The densities of states near the Fermi level shown below were computed for 19 crystals of three elements using LDA (VWN) in FLEUR. The crystal structures entering these calculations had been relaxed with PBEsol in a prior step. The mean atomic mass is not a result of the calculations but follows directly from the chemical formula.

```
crystal    structure  mean atomic mass (u)  DOS within 0.2 eV of the Fermi level (states/eV per atom)
BaCo2As2      I4/mmm                 81.01                                                      0.982
HgCdTe2         R-3m                142.05                                                      0.542
HfTaSi4         F222                 78.63                                                      0.220
MgCoO2          R-3m                 28.81                                                      0.675
CoCuAg          P3m1                 76.78                                                      0.922
Mn3NiN         Pm-3m                 47.50                                                      1.330
CoNiB2        P2_1/m                 34.81                                                      0.497
Cu6RhIr        P-6m2                 84.55                                                      0.890
Ti2Ta4N3        C2/m                 95.73                                                      0.319
TlCuF4          R-3m                 57.32                                                      0.770
Hf3C2N        I4/mmm                 95.58                                                      0.202
HfTaN2         P-6m2                 96.86                                                      0.320
Fe2Ni3Pt3       P4mm                109.13                                                      0.983
Pd2SiGe       P4/mmm                 78.39                                                      0.482
ZrTiN2          Pmmn                 41.78                                                      0.376
Zr2HfN3        P-3m1                 67.16                                                      0.304
GdCo3B2       P6/mmm                 59.28                                                      0.558
LuIn2Ge       P4/mmm                119.31                                                      0.380
KTiS2          P-3m1                 37.77                                                      0.663
```

Among these crystals, Mn3NiN has the highest density of states near the Fermi level, at 1.330 states/eV per atom, while Hf3C2N has the lowest, at 0.202 states/eV per atom. There is no evident connection here between the density of states near the Fermi level and the mean atomic mass. Averaged over the 4 crystals that contain hafnium, the density of states near the Fermi level is 0.262 states/eV per atom, while the remaining crystals average 0.691 states/eV per atom. With densities of states near the Fermi level of 0.376 states/eV per atom and 0.380 states/eV per atom, ZrTiN2 and LuIn2Ge are almost alike in this respect, but their mean atomic masses, 41.78 u and 119.31 u, are clearly apart.